Calculated volume per atom, minimum optical phonon frequency, band gap and maximum zone-centre phonon frequency without LO shift of crystals of four elements

The table lists the volume per atom, minimum optical phonon frequency, band gap and maximum zone-centre phonon frequency without LO shift of 7 crystals of four elements, calculated with PBE in VASP.

<table>
<tr><th>crystal</th><th>structure</th><th>volume per atom (Å³)</th><th>min. optical phonon at Γ (cm⁻¹)</th><th>band gap (eV)</th><th>max. phonon at Γ, no LO shift (cm⁻¹)</th></tr>
<tr><td>NaHf2BiO6</td><td>P4mm</td><td>14.26</td><td>−59.13</td><td>2.8</td><td>789.0</td></tr>
<tr><td>ScBiSeO2</td><td>I4mm</td><td>17.08</td><td>23.73</td><td>1.2</td><td>493.8</td></tr>
<tr><td>ZnAlInO4</td><td>R3m</td><td>11.62</td><td>91.86</td><td>1.7</td><td>653.6</td></tr>
<tr><td>Cd2HgTe2S</td><td>P3m1</td><td>32.89</td><td>21.02</td><td>0.0</td><td>243.9</td></tr>
<tr><td>Na2TaBiO6</td><td>P4/mmm</td><td>13.61</td><td>−141.70</td><td>0.0</td><td>727.5</td></tr>
<tr><td>SrTi2PbO6</td><td>Fm-3m</td><td>12.38</td><td>−159.64</td><td>1.9</td><td>781.4</td></tr>
<tr><td>Mo4BP2C</td><td>P-3m1</td><td>12.82</td><td>99.83</td><td>0.0</td><td>625.9</td></tr>
</table>

In most cases, the larger the band gap, the higher the maximum zone-centre phonon frequency without LO shift. The trend does not hold for ScBiSeO2 and Na2TaBiO6, among others: ScBiSeO2 has the larger band gap of the two (1.2 eV against 0.0 eV) but a lower maximum zone-centre phonon frequency without LO shift (493.8 cm⁻¹ against 727.5 cm⁻¹).

PBE usually gives volumes slightly larger than measured, and so densities slightly too low. A negative frequency in the table marks an imaginary phonon mode. Where one appears, the structure is not stable in this form.